Computed elastic constant C13, Young's modulus and volume per atom of crystals of space group P-6

Listed are 9 crystals of space group P-6 with their elastic constant C13, Young's modulus and volume per atom, all calculated with MACE-MPA-0 as implemented in MACE.

<table>
<tr><th>crystal</th><th>C13 (GPa)</th><th>Young's modulus (GPa)</th><th>volume per atom (Å³)</th></tr>
<tr><td>CaHgGeSe3</td><td>13.2</td><td>8.96</td><td>32.9</td></tr>
<tr><td>Ca3Cu3SbAsP</td><td>45.7</td><td>72.10</td><td>19.9</td></tr>
<tr><td>V3Al3N8</td><td>91.8</td><td>104.75</td><td>12.8</td></tr>
<tr><td>ZrTaN2</td><td>136.8</td><td>242.49</td><td>12.3</td></tr>
<tr><td>Co3Pd3Si2Ge</td><td>146.7</td><td>184.08</td><td>12.9</td></tr>
<tr><td>TiTaN2</td><td>164.0</td><td>290.48</td><td>10.7</td></tr>
<tr><td>Ti3Ir3Si2Ge</td><td>169.3</td><td>235.99</td><td>14.8</td></tr>
<tr><td>Nb3Co3Si2Ge</td><td>176.4</td><td>244.68</td><td>13.8</td></tr>
<tr><td>TaNb5N6</td><td>238.1</td><td>272.32</td><td>11.5</td></tr>
</table>

In general, the volume per atom is smaller where the Young's modulus is higher. Ti3Ir3Si2Ge and V3Al3N8 go against this tendency: Ti3Ir3Si2Ge has the higher Young's modulus (235.99 GPa against 104.75 GPa), yet its volume per atom is larger (14.8 Å³ against 12.8 Å³). Among these crystals, the largest volume per atom belongs to CaHgGeSe3 and the smallest volume per atom to TiTaN2.